# Calculated band gaps for crystals that contain strontium

Calculated values of band gaps follow for 14 crystals that contain strontium. Method: PBEsol. Program: VASP 6.6.1. Geometry relaxation was done with a different method, r2SCAN, before these calculations. The calculations do not give the mean atomic mass. The formula fixes it.

| crystal | structure | mean atomic mass (u) | band gap (eV) |
|---|---|---|---|
| SrPb3 | Cu3Au type | 177.30 | 0.000 |
| Sr3CaPb12 | Im-3m | 174.33 | 0.000 |
| SrCa3Pb12 | Im-3m | 168.39 | 0.000 |
| SrPd2Sb2 | P4/nmm | 108.80 | 0.000 |
| Sr4In2PN | Amm2 | 78.14 | 0.000 |
| Ba3SrH6Se12N2 | P-6 | 61.72 | 0.158 |
| Sr3Hf2O7 | I4/mmm | 60.99 | 3.584 |
| Ba4SrSn5O15 | P4/mmm | 58.82 | 0.779 |
| Sr2NbBiO6 | Amm2 | 57.31 | 3.348 |
| BaSrZr2O6 | Pmm2 | 50.34 | 3.192 |
| Ba2SrTi3O9 | P-3m1 | 43.32 | 1.740 |
| Ba2SrTi3O9 | Cmmm | 43.32 | 1.754 |
| Sr3Ti2O7 | I4/mmm | 39.22 | 1.862 |
| SrTiO3 | cubic perovskite | 36.70 | 1.776 |

The trend is negative. Crystals whose band gap is larger usually show a lower mean atomic mass. Compare Sr3Hf2O7 and Ba2SrTi3O9 (P-3m1). Band gap: 3.584 eV and 1.740 eV. Mean atomic mass: 60.99 u and 43.32 u. So Sr3Hf2O7 has the larger band gap but the higher mean atomic mass. Mean band gap: 2.254 eV for the 8 crystals that contain oxygen, 0.026 eV for the rest. These calculations do not show whether all of these crystals can be made. Some exist only on paper.